In this example we computed the mean nearest-neighbour distance, minimum direct gap and formation energy of 12 crystals that contain tellurium. Every calculation used LDA and was run in the unnamed code.

```
crystal       structure  mean nearest-neighbour distance (Å)  minimum direct gap (eV)  formation energy (eV/atom)
WTeO6               R-3                               1.8902                    2.582                     -1.7880
Mg6TeSe3S2         P3m1                               2.5008                    1.414                     -1.2454
TeSO6               R-3                               1.6872                    1.693                     -0.9794
Sc3BiTe5Se           Cm                               2.7775                    0.414                     -0.9045
TeSeO6              R-3                               1.8090                    1.298                     -0.8422
Mg5CdTe6             C2                               2.8638                    1.141                     -0.7377
Mo2TeSe2S          P3m1                               2.4993                    0.886                     -0.6752
MgCdTe2           I-42d                               2.7604                    1.506                     -0.6005
Zn3BeCd4Te8          Pm                               2.5982                    0.937                     -0.3387
AlAgTe2           I-42d                               2.6362                    1.099                     -0.2967
GaAgTeSe     I2_12_12_1                               2.5086                    0.196                     -0.2876
Be2Cd2HgTe5         R3m                               2.5781                    0.496                     -0.2274
```

The formation energy was highest for Be2Cd2HgTe5 at -0.2274 eV/atom and lowest for WTeO6 at -1.7880 eV/atom. Next we compared the minimum direct gap with the formation energy. Crystals with a larger minimum direct gap mostly had a lower formation energy, though not in every case. Not all crystals followed this. Compared with Sc3BiTe5Se, MgCdTe2 had a larger minimum direct gap, 1.506 eV against 0.414 eV, and still a higher formation energy, -0.6005 eV/atom against -0.9045 eV/atom. Averaged over the 3 crystals that contain oxygen, the formation energy was -1.2032 eV/atom. Averaged over the others, it was -0.5904 eV/atom.